The density of states near the Fermi level and change in volume per atom of point defects in crystals that contain molybdenum

The table lists the density of states near the Fermi level and change in volume per atom of 9 point defects in crystals that contain molybdenum, calculated with r2SCAN in the unnamed code.

| crystal | crystal structure | defect | DOS within 0.4 eV of the Fermi level (states/eV per atom) | change in volume (%) |
|---|---|---|---|---|
| Mo3B2 | P4/mbm | Nb-doped, cell of 30 atoms | 0.5 | 0.6 |
| WMoSi2Ge2 | Amm2 | Mn-doped, cell of 36 atoms | 0.2 | -0.6 |
| MoP | WC type | Ta-doped, cell of 36 atoms | 0.4 | 0.5 |
| TiAlMo2C2 | P6_3/mmc | 25% V | 0.4 | -1.5 |
| VMoN2 | P-6m2 | Ta-doped, cell of 36 atoms | 0.5 | 1.4 |
| MoN | P6_3mc | Fe-doped, cell of 32 atoms | 0.4 | -0.4 |
| WMo | CsCl type | 25% Pb | 0.8 | 5.1 |
| MoB2 | R-3m | Mn-doped, cell of 24 atoms | 0.3 | -1.9 |
| Mo | bcc | Rh-doped, cell of 32 atoms | 0.7 | -0.4 |

Of the crystals in the table, WMo with 25% Pb has the largest change in volume per atom (5.1 %) and Mn-doped MoB2 has the smallest change in volume per atom (-1.9 %). The density of states near the Fermi level mostly follows the change in volume per atom: crystals with a larger change in volume per atom generally show a higher density of states near the Fermi level. The trend does not hold for Nb-doped Mo3B2 and Rh-doped Mo. Although Nb-doped Mo3B2 has the larger change in volume per atom, 0.6 % compared with -0.4 %, its density of states near the Fermi level of 0.5 states/eV per atom is lower than that of Rh-doped Mo, 0.7 states/eV per atom.